# Calculated effective hole mass and net spin moment per atom across crystals that contain oxygen

Using PBEsol in Quantum ESPRESSO, we calculated the effective hole mass and net spin moment per atom of 6 crystals that contain oxygen, and the results are listed below. Mean atomic mass needs no calculation of the crystal. It is fixed by the formula.

```
crystal	structure	mean atomic mass (u)	hole mass (mₑ)	net moment per atom (μB)
ScFeSb2O6	R3m	44.03	1.282	0.50
Mn4ZnCdO8	F222	37.54	2.216	0.00
TiMn2MoO7	Cm	33.24	1.116	0.91
TiNi2O4	spinel	32.75	1.726	0.57
CaCr2O4	I4_1/amd	29.72	2.481	0.00
NaCrO2	C2/m	26.75	2.329	0.00
```

On the whole, effective hole mass and net spin moment per atom pull in opposite directions here: where the effective hole mass is larger, the net spin moment per atom is usually smaller. Exceptions exist. For TiNi2O4, the effective hole mass is 1.726 mₑ and the net spin moment per atom 0.57 μB, for ScFeSb2O6 they are 1.282 mₑ and 0.50 μB, so the effective hole mass of TiNi2O4 is larger while its net spin moment per atom is larger.